Comparing crystals that contain nitrogen by densities of states near the Fermi level

Here the calculated densities of states near the Fermi level are shown for 19 crystals that contain nitrogen. The values come from WC calculations carried out in FLEUR MaX-R8.1. The calculations start from structures that were relaxed earlier with r2SCAN. The mean atomic mass follows from the formula of each crystal, so it is known before any calculation is run.

```
crystal,structure,DOS within 0.2 eV of the Fermi level (states/eV per atom),mean atomic mass (u)
ZrHf2CN2,P3m1,0.28,81.37
InN,WC type,0.20,64.41
Nb4CN2,I4/mmm,0.47,58.81
HfMoN2,P-6m2,0.43,75.61
Ti4CN2,I4/mmm,0.60,33.07
HfTiCN,P4/mmm,0.31,63.09
Ta6CN2,P-31m,0.32,125.08
Hf3GaN2,Immm,0.29,105.53
MoN,P6_3/mmc,0.39,54.98
ScN,rock salt,0.03,29.48
La2BiN,P4/nmm,0.13,125.20
TiMoN,I4_1md,0.74,52.61
Zr4CN,Cmmm,0.65,65.15
Sc2N,I4_1/amd,1.03,34.64
Nb3MoN4,Pmm2,0.25,53.84
Zr2WN3,P-3m1,0.46,68.05
Si4CN3,Cmmm,0.24,20.80
Zr2RuN3,P-3m1,0.37,54.26
HfMoN2,C2/m,0.25,75.61
```

There is no clear connection here between the mean atomic mass and the density of states near the Fermi level.